Calculated surface energy and mean nearest-neighbour distance of films that contain zinc

For 11 films that contain zinc, surface energy and mean nearest-neighbour distance were computed at the SevenNet-l3i5+D3(BJ) level using SevenNet and are summarized in the table.

| crystal | crystal structure | film | surface energy (J/m²) | mean nearest-neighbour distance (Å) |
|---|---|---|---|---|
| ZnCd2Te3(11-20) | P3m1 | 4.6 Å | 0.3 | 2.69 |
| ZnCdTe2(11-20) | R3m | 6.6 Å | 0.4 | 2.66 |
| MgZnCdO3(100) | P2_1/m | 11.0 Å | 2.0 | 2.09 |
| MgZnF4(100) | Cmmm | 10.1 Å | 0.7 | 1.99 |
| Zn3CdO4(11-20) | P3m1 | 8.4 Å | 1.0 | 1.97 |
| Zn2CdO3(010) | Imm2 | 5.0 Å | 1.1 | 1.95 |
| ZnO(10-10) | wurtzite | 11.4 Å | 1.2 | 1.94 |
| MgZnO2(010) | Cmmm | 7.8 Å | 3.2 | 1.92 |
| MgZn2O3(010) | Imm2 | 4.9 Å | 1.2 | 1.90 |
| ZnGeN2(11-20) | R3m | 8.1 Å | 1.5 | 1.86 |
| ZnSiN2(11-20) | R3m | 4.5 Å | 1.7 | 1.75 |

Crystals with a larger mean nearest-neighbour distance tend to have a lower surface energy. Compared with ZnO(10-10), MgZnCdO3(100) has a larger mean nearest-neighbour distance (2.09 Å against 1.94 Å), while its surface energy is higher (2.0 J/m² against 1.2 J/m²).

Despite similar mean nearest-neighbour distance (1.95 Å for Zn2CdO3(010), 1.92 Å for MgZnO2(010)), the surface energy differs markedly: 1.1 J/m² against 3.2 J/m². The surface energy ranges from 0.3 J/m² for ZnCd2Te3(11-20) to 3.2 J/m² for MgZnO2(010). Averaged over the 4 crystals that contain magnesium, the surface energy is 1.8 J/m². The other crystals average 1.0 J/m².